Here are the work function and surface energy of 14 films with (010) faces. None of these values is taken from experiment: each comes from my own PBE calculation in VASP.

```
crystal         crystal structure    film  work function (eV)  surface energy (J/m²)
Nb2W3(010)                   Fmmm   9.1 Å                 4.6                   2.79
Nb5VN3(010)                    Cm   9.1 Å                 3.8                   2.66
VW3Si8(010)                  Immm   3.9 Å                 4.5                   2.32
TiNbSi4(010)                 Amm2   3.6 Å                 4.7                   2.00
ScNbSi2(010)               Pmc2_1  15.6 Å                 3.7                   1.90
WSiGe(010)                   Pmmn  12.1 Å                 4.5                   1.88
NbIrGe(010)                  Pnma   3.9 Å                 4.6                   1.79
GaCoCuAs(010)              Pmn2_1  11.5 Å                 4.4                   1.46
NiPdSiGe(010)              Pmn2_1  11.5 Å                 4.7                   1.28
Pd2Pt4Ge3(010)               Amm2  17.3 Å                 4.8                   1.27
NiPtSn2(010)                 Pnnm  10.6 Å                 4.3                   0.94
ZrTe(010)                    Pnma   5.7 Å                 3.8                   0.89
Al2CuAg(010)                   Cm   8.9 Å                 4.4                   0.87
TiVO4(010)                   Cmmm  13.2 Å                 5.4                   0.21
```

Knowing the surface energy of a crystal in this table tells me little about its work function. Split into two groups, the table gives a mean surface energy of 2.23 J/m² for the 5 crystals that contain niobium and 1.24 J/m² for all others.

Nearly the same surface energy does not mean the same work function here: ScNbSi2(010) has 1.90 J/m² and 3.7 eV, WSiGe(010) has 1.88 J/m² and 4.5 eV. The surface energy is highest for Nb2W3(010), with 2.79 J/m², and lowest for TiVO4(010), with 0.21 J/m².